# Density, volume per atom, minimum optical phonon frequency and formation energy computed for crystals that contain aluminium

This table holds density, volume per atom, minimum optical phonon frequency and formation energy for 9 crystals that contain aluminium, each obtained from PET-OMAD-S calculations run in UPET.

| crystal | structure | density (g/cm³) | volume per atom (Å³) | min. optical phonon at Γ (cm⁻¹) | formation energy (eV/atom) |
|---|---|---|---|---|---|
| Al2B2SbN3 | Amm2 | 3.511 | 14.2 | -148.27 | -0.24 |
| Sc2AlInN4 | P2/m | 5.509 | 10.8 | 154.16 | -1.25 |
| Al5Cd | P2/m | 3.973 | 17.2 | 77.92 | 0.07 |
| Al2GaBN4 | Pm | 4.170 | 9.5 | 93.57 | -1.04 |
| Al3PtRh2 | Cmmm | 9.871 | 13.5 | 102.07 | -1.05 |
| Al2In4SbAs5 | Cm | 5.113 | 27.3 | 40.18 | -0.23 |
| TiAl4Cu | P4/nmm | 3.424 | 17.7 | 89.79 | 0.06 |
| AlGaBi2 | P3m1 | 6.710 | 31.8 | 27.36 | 0.09 |
| AlIn4SbAs6 | C222 | 5.213 | 28.1 | 32.32 | -0.10 |

The minimum optical phonon frequency is highest for Sc2AlInN4 at 154.16 cm⁻¹ and lowest for Al2B2SbN3 at -148.27 cm⁻¹. The minimum optical phonon frequency and the volume per atom tend to move in opposite directions across the table. Counterexample: Al2In4SbAs5, minimum optical phonon frequency 40.18 cm⁻¹, volume per atom 27.3 Å³, against Al2B2SbN3, minimum optical phonon frequency -148.27 cm⁻¹, volume per atom 14.2 Å³. The minimum optical phonon frequency is higher for Al2In4SbAs5, the volume per atom larger. Phonon table: negative frequencies stand for imaginary ones. Where they appear, the structure is not stable in this arrangement.